Elastic constant C13, elastic constant C11 and elastic constant C44 computed for crystals that contain palladium

For 18 crystals that contain palladium, the table reports the elastic constant C13, elastic constant C11 and elastic constant C44, computed at the MACE-MPA-0 level in MACE. Unlike the other columns, the mean atomic mass is obtained from the formula alone.

```
crystal      structure  mean atomic mass (u)  C13 (GPa)  C11 (GPa)  C44 (GPa)
ZrTaZnPd          P4mm                   111      107.8        137      56.80
Cu3Pd3Sb2        I-4m2                    94       97.2        148      38.91
PdS             P4_2/m                    69       88.2        150      25.85
CoPd2IrGe2      P4/nmm                   102      125.6        185      16.77
Nb3Pd4          I4/mmm                   101      141.2        192      70.58
CoPdIr2Si8        R-3m                    65      153.1        193      37.00
Fe5Pd            P-3m1                    64       67.0        212      20.37
NiPdGe           P-62m                    79      134.8        212      57.79
Fe3Pd2            R-3m                    76       89.8        243      43.96
Mn3Ni2Pd2          R3m                    71       81.9        246      68.88
FePd           WC type                    81       99.1        254      48.23
NiPd           WC type                    83      105.1        260      56.54
PdPt3Si4          I4mm                   100      132.2        265      71.46
Co4PdSi10       I4/mmm                    42      155.1        273      78.55
Ta8Pd           I4/mmm                   173      187.6        273      60.69
FeNi9PdPt         P4mm                    74      167.6        282     125.07
FeNiPdPt        P4/mmm                   104      161.7        288     117.27
Pd3Ir3Si2Ge        P-6                   114      179.3        320      86.50
```

The elastic constant C13 and the elastic constant C44 broadly increase together: where the elastic constant C13 is higher, the elastic constant C44 is usually higher. CoPdIr2Si8 and Mn3Ni2Pd2 run against the tendency: with an elastic constant C13 of 153.1 GPa against 81.9 GPa, CoPdIr2Si8 has the higher elastic constant C13, whereas its elastic constant C44, 37.00 GPa against 68.88 GPa, is lower. Separating the 4 crystals that contain silicon from the others gives mean values of the elastic constant C13 of 154.9 GPa and 118.2 GPa, respectively.